Calculated formation energy and effective hole mass for crystals that contain germanium

This page collects 8 crystals that contain germanium together with their formation energy and effective hole mass, which we calculated with r2SCAN+rVV10 using VASP.

\begin{tabular}{lrrr}
\hline
crystal & structure & formation energy (eV/atom) & hole mass (mₑ) \\
\hline
Ge2Sn2TeSe2S & Pm & -0.3058 & 0.471 \\
GeSe & Pnma & -0.2111 & 1.147 \\
Sc2Ge2S5 & P-3m1 & -1.3000 & 0.404 \\
GeSb2Te2S2 & R3m & -0.1226 & 0.374 \\
Ge4TeSe2S & Cm & -0.1701 & 0.913 \\
GeSb2Te4 & R-3m & 0.0253 & 0.086 \\
Ge4TeSe3 & P2\_1/m & -0.1524 & 0.455 \\
Ge2TeSe & Pmn2\_1 & -0.0952 & 0.203 \\
\hline
\end{tabular}

There is a general tendency for the effective hole mass to be smaller in crystals whose formation energy is higher, with some exceptions. Ge4TeSe2S and Sc2Ge2S5 break the pattern: Ge4TeSe2S has the higher formation energy of the two (-0.1701 eV/atom versus -1.3000 eV/atom), and still its effective hole mass (0.913 mₑ) is larger than that of Sc2Ge2S5 (0.404 mₑ). Of all the crystals in the table, GeSe has the largest effective hole mass at 1.147 mₑ, while GeSb2Te4 has the smallest at 0.086 mₑ.